For 9 films with (001) faces that contain aluminium, the surface energy and mean nearest-neighbour distance were calculated with PET-MAD-S 1.6 using UPET 0.3.1 and are given below.

```
crystal        crystal structure    film  surface energy (J/m²)  mean nearest-neighbour distance (Å)
ScAlN2(001)             I4_1/amd   6.3 Å                  1.677                                2.045
MgAl2Cu(001)                Cmcm  14.1 Å                  1.553                                2.515
AlPt(001)                  P2_13   4.9 Å                  1.538                                2.506
Al3Ru2(001)               I4/mmm   7.2 Å                  1.484                                2.521
Al2O3(001)                  C2/m   5.5 Å                  1.161                                1.744
Zn2Al3(001)                 Immm  21.2 Å                  1.077                                2.764
AlAg8(001)                I4/mmm   8.1 Å                  1.061                                2.804
MgAl(001)                  Fd-3m   8.5 Å                  0.887                                2.869
Y2Al3As2(001)               C2/m   7.0 Å                  0.760                                2.752
```

Crystals with a larger mean nearest-neighbour distance tend to have a lower surface energy. An exception is formed by MgAl2Cu(001) and Al2O3(001): MgAl2Cu(001) has the larger mean nearest-neighbour distance (2.515 Å against 1.744 Å), yet its surface energy is higher (1.553 J/m² against 1.161 J/m²). With 2.869 Å, the mean nearest-neighbour distance of MgAl(001) is the largest in the table. That of Al2O3(001), 1.744 Å, is the smallest.